### Computed density, minimum direct gap and volume per atom for crystals that contain lead

We calculated the density, minimum direct gap and volume per atom of 16 crystals that contain lead with PBEsol, using VASP, and list them in the following table. The mean atomic mass was obtained from the formula of each crystal, not calculated.

| crystal | structure | density (g/cm³) | minimum direct gap (eV) | volume per atom (Å³) | mean atomic mass (u) |
|---|---|---|---|---|---|
| SiGe2PbO8 | P3m1 | 3.1 | 1.2 | 22.42 | 42 |
| Mg3PbS4 | R3m | 3.4 | 1.7 | 25.01 | 51 |
| Al2PbS4 | Cccm | 4.1 | 2.6 | 22.50 | 56 |
| Pb2P2O7 | P2_1/c | 5.7 | 3.8 | 15.53 | 53 |
| Ag2PbP2O7 | P-1 | 6.0 | 2.1 | 13.71 | 50 |
| Pb5TeSe4 | I-4m2 | 6.1 | 0.4 | 40.44 | 148 |
| PbS | P6_3/mmc | 6.3 | 1.3 | 31.42 | 120 |
| Ca2HfPbO6 | P4/mmm | 6.7 | 1.6 | 14.03 | 56 |
| SrZr2PbO6 | Fm-3m | 6.7 | 3.1 | 14.18 | 57 |
| PbSe | P6_3/mmc | 6.8 | 1.0 | 34.91 | 143 |
| HgPbS2 | R3m | 7.4 | 0.9 | 26.47 | 118 |
| Pb4SeS3 | R-3m | 7.9 | 0.2 | 26.33 | 125 |
| LaPb2BiO6 | R-3 | 8.7 | 1.6 | 16.41 | 86 |
| Hf2GePbO6 | P4/mmm | 9.0 | 1.9 | 13.59 | 73 |
| Ta2Pb2O7 | Fd-3m | 9.6 | 1.7 | 13.92 | 81 |
| HfPbO3 | Pnma | 10.6 | 2.6 | 13.64 | 87 |

Pb2P2O7 has the largest minimum direct gap (3.8 eV) and Pb4SeS3 the smallest minimum direct gap (0.2 eV). A larger minimum direct gap mostly goes with a smaller volume per atom, though not in every case. Exceptions exist. One is Al2PbS4, whose minimum direct gap of 2.6 eV is larger than the 1.6 eV of Ca2HfPbO6, while its volume per atom of 22.50 Å³ is larger than the 14.03 Å³ of Ca2HfPbO6. Pb2P2O7 and Hf2GePbO6 likewise deviate from the trend. With 3.8 eV, the minimum direct gap of Pb2P2O7 is larger than the 1.9 eV of Hf2GePbO6, but the volume per atom of Pb2P2O7 is larger: 15.53 Å³ against 13.59 Å³.